Formation energy and mean nearest-neighbour distance of crystals of space group R3m

Tabulated are calculated formation energy and mean nearest-neighbour distance (PBE, Quantum ESPRESSO) for 12 crystals of space group R3m. Mean atomic masses derive from the chemical formulas, not from the calculations.

```
crystal	formation energy (eV/atom)	mean atomic mass (u)	mean nearest-neighbour distance (Å)
CuSnTeSe	-0.1550	97.21	2.78
Zn2Cd3S5	-0.6822	62.83	2.44
Ca3SiO5	-3.0035	25.37	1.97
Hg2AsCl	-0.1762	127.89	2.67
NbSiGeC	0.2951	51.41	2.07
Ga3InSb3As	-0.1647	95.52	2.62
Nb3V3Fe2	-0.0347	67.90	2.59
Hg4Te2SeS	-0.1287	146.07	2.73
Ta2NbMoC4	-0.4542	74.85	2.22
Si4PbC5	0.2479	37.96	1.91
Ga7SbAs2P4	-0.3273	63.11	2.42
Cd4Hg3Te6Se	-0.3344	135.43	2.84
```

The mean nearest-neighbour distance is largest for Cd4Hg3Te6Se, at 2.84 Å, and smallest for Si4PbC5, at 1.91 Å. Mean atomic mass and mean nearest-neighbour distance tend to increase together across the table. Compared with Zn2Cd3S5, Ta2NbMoC4 has a higher mean atomic mass, 74.85 u against 62.83 u, but a smaller mean nearest-neighbour distance, 2.22 Å against 2.44 Å.